The following table collects the lattice parameter a, formation energy and density for 8 crystals of space group P4/mmm that contain sulfur. Every entry comes from a calculation with RPBE in SIESTA.

```
crystal    a (Å)  formation energy (eV/atom)  density (g/cm³)
KNaTa2S6  4.8787                      −0.956             4.41
GaInS2    3.9670                      −0.392             4.72
TiCdSO2   3.8247                      −1.748             4.87
YPbPS     4.1542                      −1.064             5.85
TiPbSO2   4.0051                      −1.678             6.54
BaHfSO2   4.2785                      −2.707             6.70
SnPbSO2   4.2199                      −0.716             6.95
HfPbSO2   4.1642                      −1.948             8.21
```

Comparing lattice parameter a with density, we find no clear relation between the two in this table. If we sort by lattice parameter a, KNaTa2S6 comes out on top with 4.8787 Å and TiCdSO2 ends up last with 3.8247 Å. The lattice parameter a alone does not settle the density. For YPbPS and HfPbSO2, the lattice parameter a is 4.1542 Å and 4.1642 Å, nearly equal, but the density is 5.85 g/cm³ and 8.21 g/cm³.